The table lists band gap, electron affinity and ionisation energy for 6 films with (110) faces. All values were calculated with PBE+D4 in VASP. Structure relaxation was done separately, with PBE.

```
crystal,crystal structure,film,band gap (eV),electron affinity (eV),ionisation energy (eV)
KCl(110),CsCl type,10.8 Å,4.210,1.35,5.565
KI(110),CsCl type,6.1 Å,3.124,1.99,5.116
BaSrO2(110),P4/mmm,10.9 Å,1.921,1.12,3.038
BaSe(110),rock salt,18.9 Å,1.667,2.24,3.904
AlAs(110),zinc blende,8.1 Å,1.161,4.20,5.361
GaAs(110),zinc blende,16.3 Å,0.674,4.21,4.882
```

Look at electron affinity and band gap side by side. A larger electron affinity usually comes with a smaller band gap. Not every crystal fits. KCl(110) has a larger electron affinity than BaSrO2(110) (1.35 eV against 1.12 eV), but a larger band gap (4.210 eV against 1.921 eV).